Calculations with HSE06@PBE in GPAW give the band gaps of 10 crystals of space group R-3m that contain chlorine, collected in the table. Prior relaxation of the structures used PBE. The column of mean atomic mass is derived from the formula alone.

| crystal | band gap (eV) | mean atomic mass (u) |
|---|---|---|
| KNaCl2 | 6.24 | 33.2 |
| Mg2AsCl | 1.37 | 39.7 |
| SrMgCl4 | 5.09 | 42.3 |
| SrCaCl4 | 6.41 | 44.9 |
| K2BrCl | 5.61 | 48.4 |
| NaAgCl2 | 3.98 | 50.4 |
| CsNaCl2 | 5.85 | 56.7 |
| K2ICl | 4.64 | 60.1 |
| SrPbCl4 | 5.24 | 72.8 |
| Cs2BrCl | 5.55 | 95.3 |

The band gap spans from 1.37 eV for Mg2AsCl to 6.41 eV for SrCaCl4. Knowing the mean atomic mass of a crystal in this table says little about its band gap.